**Crystals that contain aluminium: effective hole mass and volume per atom**

Below are PBEsol results for 14 crystals that contain aluminium. The calculations were run in Quantum ESPRESSO 7.5 and give the effective hole mass and volume per atom of each crystal.

| crystal | structure | hole mass (mₑ) | volume per atom (Å³) |
|---|---|---|---|
| Al3GaSb4 | I-42m | 0.14 | 28.9 |
| Al2CdSe4 | I-4 | 0.39 | 25.2 |
| Al4As3P | P-4m2 | 0.26 | 22.2 |
| AlGa2In2P5 | R3m | 0.21 | 22.2 |
| Al2InP3 | I-4m2 | 0.28 | 21.9 |
| Al2Ga5InP8 | I-4 | 0.24 | 20.8 |
| BaSr2Al3Si3H3 | R3 | 0.80 | 19.1 |
| CaAl2C2 | P-3m1 | 0.46 | 12.8 |
| YAl3N4 | P-43m | 1.45 | 12.2 |
| Y2AlGaO6 | R-3 | 1.07 | 10.5 |
| Sc2Al3In2N7 | Cm | 0.53 | 10.4 |
| Al2GeSnO6 | R3 | 1.61 | 10.2 |
| Li3AlH6 | R-3 | 1.00 | 8.6 |
| AlBN2 | R-3m | 0.68 | 6.8 |

The effective hole mass generally decreases with increasing volume per atom. This holds for most, though not necessarily all, of the crystals. An example against the trend is YAl3N4. Its volume per atom of 12.2 Å³ exceeds the 6.8 Å³ of AlBN2. Its effective hole mass of 1.45 mₑ is nonetheless larger than that of AlBN2, which is 0.68 mₑ.

Al2CdSe4 and Al2Ga5InP8 form another exception. The volume per atom of Al2CdSe4 (25.2 Å³) is larger than that of Al2Ga5InP8 (20.8 Å³). The effective hole mass of Al2CdSe4 (0.39 mₑ) is, however, larger than that of Al2Ga5InP8 (0.24 mₑ). Of all crystals listed, Al2GeSnO6 has the largest effective hole mass (1.61 mₑ). Al3GaSb4 has the smallest effective hole mass (0.14 mₑ).